## Distance to the site's neighbours and change in volume per atom of point defects in crystals that contain indium

Listed here are 14 point defects in crystals that contain indium and their distance to the site's neighbours and change in volume per atom, each value calculated by VASP with r2SCAN.

| crystal | crystal structure | defect | mean distance to neighbours (Å) | change in volume (%) |
|---|---|---|---|---|
| InI | Cmcm | Zn-doped, cell of 28 atoms | 3.170 | -3.676 |
| InCu7O4 | C2/m | Mg-doped, cell of 24 atoms | 1.928 | -0.762 |
| AlGa2In3Sb6 | P3m1 | Mg-doped, cell of 36 atoms | 2.756 | -0.635 |
| In3SbAsP | Pm | 8.33% Cd | 2.644 | -0.628 |
| In3SbAs2 | I-4m2 | Se-doped, cell of 30 atoms | 2.767 | -0.440 |
| In6Sb5P | P-3m1 | 6.67% Sn | 3.068 | -0.015 |
| AlGaIn2As4 | P3m1 | Si-doped, cell of 32 atoms | 2.468 | 0.214 |
| AlGaIn2P4 | P-4m2 | 12.5% Sn | 2.582 | 0.633 |
| Sc3InN4 | P2/c | Hg-doped, cell of 32 atoms | 2.403 | 0.700 |
| AlGaInSb3 | Cm | Sn-doped, cell of 24 atoms | 2.880 | 1.031 |
| In6PN5 | Cm | Pb-doped, cell of 36 atoms | 2.359 | 1.159 |
| In4PN3 | Pmm2 | 12.5% Hg | 2.340 | 1.537 |
| Al2GaIn2P5 | R3m | Sb-doped, cell of 30 atoms | 2.613 | 2.333 |
| CaIn2 | Cmcm | 25% Pb, +1% biaxial strain in the (10-10) plane | 3.345 | 5.904 |

The change in volume per atom of CaIn2 with 25% Pb, 5.904 %, is the largest in the table. That of Zn-doped InI, -3.676 %, is the smallest. Between distance to the site's neighbours and change in volume per atom the table shows no evident link.